Table of ionisation energy, electron affinity and surface energy for films that contain tellurium

These are my AM05 results from SIESTA for 10 films that contain tellurium, listing the ionisation energy, electron affinity and surface energy of each.

<table>
<tr><th>crystal</th><th>crystal structure</th><th>film</th><th>ionisation energy (eV)</th><th>electron affinity (eV)</th><th>surface energy (J/m²)</th></tr>
<tr><td>MgTe(10-10)</td><td>NiAs type</td><td>18.3 Å</td><td>5.6</td><td>4.4</td><td>0.52</td></tr>
<tr><td>PtTe2(10-10)</td><td>CdI2 type</td><td>3.5 Å</td><td>4.7</td><td>4.2</td><td>0.40</td></tr>
<tr><td>Cd3TeSeS(010)</td><td>Cm</td><td>6.5 Å</td><td>5.5</td><td>3.8</td><td>0.32</td></tr>
<tr><td>CdHgTeSe(11-20)</td><td>R3m</td><td>4.5 Å</td><td>5.3</td><td>3.5</td><td>0.20</td></tr>
<tr><td>Hg2TeS(11-20)</td><td>R3m</td><td>4.4 Å</td><td>5.2</td><td>3.5</td><td>0.17</td></tr>
<tr><td>KInTe2(101)</td><td>I4/mcm</td><td>8.5 Å</td><td>4.6</td><td>3.2</td><td>0.33</td></tr>
<tr><td>HgCdTe2(11-20)</td><td>P3m1</td><td>4.6 Å</td><td>5.3</td><td>3.0</td><td>0.19</td></tr>
<tr><td>ZnTe(11-20)</td><td>wurtzite</td><td>6.4 Å</td><td>5.4</td><td>3.0</td><td>0.29</td></tr>
<tr><td>Zn5TeSe2S2(100)</td><td>I-4m2</td><td>4.0 Å</td><td>5.1</td><td>2.8</td><td>0.35</td></tr>
<tr><td>SrMgTeSe(11-20)</td><td>R3m</td><td>8.7 Å</td><td>4.4</td><td>2.4</td><td>0.51</td></tr>
</table>

- I get the highest surface energy for MgTe(10-10), 0.52 J/m², and the lowest surface energy for Hg2TeS(11-20), 0.17 J/m².
- I can't see any clear relation between the surface energy and the ionisation energy in this table.
- I find almost equal surface energy values for MgTe(10-10) and SrMgTeSe(11-20), 0.52 J/m² and 0.51 J/m², but a clear gap in the ionisation energy, 5.6 eV against 4.4 eV.
- The 3 crystals that contain mercury have a mean surface energy of 0.19 J/m², the others one of 0.39 J/m².